The maximum zone-centre phonon frequency without LO shift and density shown below were not measured but calculated, with PBE in CP2K 2026.2, for 8 crystals of space group P-6m2.

| crystal | max. phonon at Γ, no LO shift (cm⁻¹) | density (g/cm³) |
|---|---|---|
| Ca2SeS | 222.9 | 2.6 |
| TiSiO4 | 1157.3 | 1.8 |
| NbMoN2 | 555.9 | 8.5 |
| SiGe | 456.9 | 3.8 |
| CaZnO2 | 497.3 | 4.0 |
| TiMoN2 | 582.5 | 7.2 |
| ScGaIn2O6 | 628.5 | 5.7 |
| La2ZnP2Te | 398.4 | 4.3 |

If we compare the density with the maximum zone-centre phonon frequency without LO shift, no clear pattern appears in these data. If we sort the table by density, NbMoN2 comes out on top with 8.5 g/cm³, and TiSiO4 sits at the bottom with 1.8 g/cm³.